# The density and volume per atom of crystals of four elements

Calculations with r2SCAN+D3(BJ), carried out in VASP, give the density and volume per atom of the 13 crystals of four elements listed below. Derived from the formula alone, the mean atomic mass is not a calculated result.

| crystal | structure | density (g/cm³) | volume per atom (Å³) | mean atomic mass (u) |
|---|---|---|---|---|
| Hf2TeSeS2 | P3m1 | 7.00 | 24.80 | 105 |
| Ta2ReMoS8 | Cm | 6.78 | 18.39 | 75 |
| RbHg2AsSe | I-4m2 | 6.33 | 33.61 | 128 |
| ZrTaSe2S2 | Pm | 6.17 | 22.17 | 82 |
| NbW2MoS8 | P3m1 | 6.17 | 18.24 | 68 |
| HfTiSe3S | C2/m | 6.00 | 22.86 | 83 |
| In4Te2SeS | Cm | 5.37 | 31.92 | 103 |
| Ba2AuSbS4 | Pmmm | 5.30 | 28.24 | 90 |
| Ga8TeSe6S | Cm | 4.98 | 24.83 | 74 |
| ZrHfTiS6 | R3 | 4.42 | 21.31 | 57 |
| ZrHfTi2S8 | P2/m | 4.14 | 20.77 | 52 |
| Ca2FeClO3 | P4/nmm | 3.68 | 14.16 | 31 |
| AsP2H5O10 | P-1 | 2.97 | 9.38 | 17 |

With 33.61 Å³, RbHg2AsSe shows the largest volume per atom of the set, whereas AsP2H5O10, at 9.38 Å³, shows the smallest volume per atom. In most cases, a crystal with a larger volume per atom also has a higher mean atomic mass. Ba2AuSbS4 and Hf2TeSeS2 run against this tendency: the volume per atom of Ba2AuSbS4 is larger (28.24 Å³ against 24.80 Å³), yet its mean atomic mass is lower (90 u against 105 u). Another counterexample is provided by Ga8TeSe6S and ZrTaSe2S2. With 24.83 Å³, Ga8TeSe6S has a larger volume per atom than ZrTaSe2S2, which has 22.17 Å³, but the mean atomic mass of Ga8TeSe6S, 74 u, is lower than that of ZrTaSe2S2, 82 u. The 6 crystals that contain selenium have a mean volume per atom of 26.70 Å³, the others one of 18.64 Å³.